### Calculated elastic constant C13 and band gap for crystals of three elements

The table lists the elastic constant C13 and band gap of 16 crystals of three elements, calculated with PBEsol in VASP.

<table>
<tr><th>crystal</th><th>C13 (GPa)</th><th>band gap (eV)</th></tr>
<tr><td>LaScO3 (P-6m2)</td><td>51.87</td><td>1.5</td></tr>
<tr><td>AlCuAg2 (P3m1)</td><td>84.35</td><td>0.0</td></tr>
<tr><td>Mo2Si3Ge (P4mm)</td><td>94.29</td><td>0.0</td></tr>
<tr><td>CaBe2As2 (P-3m1)</td><td>34.57</td><td>0.6</td></tr>
<tr><td>GaIn5Sb6 (P3m1)</td><td>23.21</td><td>0.0</td></tr>
<tr><td>Na2TeO3 (P-3)</td><td>14.11</td><td>3.2</td></tr>
<tr><td>Zr2AlSb3 (P-4m2)</td><td>56.84</td><td>0.0</td></tr>
<tr><td>Ta2NbRu3 (P4/mmm)</td><td>202.13</td><td>0.0</td></tr>
<tr><td>MgHgSe2 (R3m)</td><td>33.88</td><td>0.2</td></tr>
<tr><td>SrNiO2 (P4/mmm)</td><td>63.09</td><td>0.0</td></tr>
<tr><td>InNi2Cu (I4/mmm)</td><td>147.74</td><td>0.0</td></tr>
<tr><td>Ga2InAs3 (P3m1)</td><td>33.19</td><td>0.0</td></tr>
<tr><td>HfCo2Si2 (I4/mmm)</td><td>142.40</td><td>0.0</td></tr>
<tr><td>CsLiS (P4/nmm)</td><td>15.90</td><td>2.5</td></tr>
<tr><td>BaTeS2 (P-42_1m)</td><td>19.32</td><td>1.3</td></tr>
<tr><td>Y2SeO2 (I4/mmm)</td><td>39.90</td><td>2.1</td></tr>
</table>

The elastic constant C13 ranges from 14.11 GPa for Na2TeO3 to 202.13 GPa for Ta2NbRu3. Crystals with a larger band gap tend to have a lower elastic constant C13. LaScO3 and GaIn5Sb6 depart from this tendency. LaScO3 has the larger band gap (1.5 eV against 0.0 eV), yet its elastic constant C13 (51.87 GPa) is higher than that of GaIn5Sb6 (23.21 GPa).